Using r2SCAN in VASP 6.6.1, we obtained the lattice parameter c, band gap and bulk modulus of 9 crystals of space group Pnnm. The table shows them.

| crystal | c (Å) | band gap (eV) | bulk modulus (GPa) |
|---|---|---|---|
| PtGe2 | 2.9560 | 0.000 | 128.9 |
| RuBi2 | 3.3382 | 0.000 | 102.9 |
| RuSb2 | 3.2137 | 0.151 | 126.8 |
| OsSe2 | 3.8070 | 0.519 | 156.5 |
| RuAs2 | 3.0014 | 0.586 | 164.1 |
| RuP2 | 2.8969 | 0.631 | 201.3 |
| FeSe2 | 3.5830 | 0.759 | 125.9 |
| InSe | 4.1398 | 1.244 | 25.1 |
| InS | 3.9615 | 1.826 | 28.8 |

The bulk modulus largely runs against the lattice parameter c. Crystals with a larger lattice parameter c mostly show a lower bulk modulus. Compare OsSe2 with RuBi2. The lattice parameter c of OsSe2 is larger, at 3.8070 Å against 3.3382 Å. But its bulk modulus is higher, at 156.5 GPa against 102.9 GPa. On average, the bulk modulus is 148.8 GPa for the 4 crystals that contain ruthenium. For the rest, it is 93.0 GPa.